Here are 13 crystals that contain bismuth, with their mean nearest-neighbour distance, density and formation energy as calculated with MACE-MPA-0 using MACE. The column for mean atomic mass is the exception here: it is read off the formula, not computed.

```
crystal             structure  mean atomic mass (u)  mean nearest-neighbour distance (Å)  density (g/cm³)  formation energy (eV/atom)
Cs4NbBiBr12              R-3m                   100                                 2.96            3.960                     −1.4758
NaBiS2               I4_1/amd                    74                                 2.83            5.118                     −0.7387
BaSrCrBiSe6             F-43m                    96                                 2.75            5.435                     −0.8190
BaNaZrBiO6           P4_2/mmc                    56                                 2.28            6.107                     −2.2974
BaNaSnBiO6              F-43m                    58                                 2.26            6.549                     −1.7375
ScBiO3                    R32                    60                                 2.19            6.941                     −2.4542
La2Al3BiO9              P-3m1                    47                                 2.06            7.096                     −3.0202
ScBiO3                 I4/mcm                    60                                 2.16            7.474                     −2.3949
InBiO2                   P4mm                    89                                 2.30            7.564                     −1.1795
BaBiO3       cubic perovskite                    79                                 2.40            7.564                     −1.9578
YBi3Se4                 Pm-3m                   129                                 3.04            7.611                     −0.4842
YbBiSb                   Amm2                   168                                 3.22            9.313                     −0.5995
Pt3Bi2Se2               I2_13                   166                                 2.57           11.802                     −0.3310
```

Pt3Bi2Se2 tops the list for formation energy with −0.3310 eV/atom, while La2Al3BiO9 comes last with −3.0202 eV/atom. By and large, the higher the formation energy, the higher the mean atomic mass.

NaBiS2 and Cs4NbBiBr12 go against this tendency. NaBiS2 has the higher formation energy (−0.7387 eV/atom against −1.4758 eV/atom), yet its mean atomic mass is lower than that of Cs4NbBiBr12: 74 u compared with 100 u. Split the table in two. The 7 crystals that contain oxygen average −2.1488 eV/atom in formation energy, the remainder −0.7414 eV/atom.

Whether all of these crystals can be made is a question such calculations do not answer, and a few exist only on paper.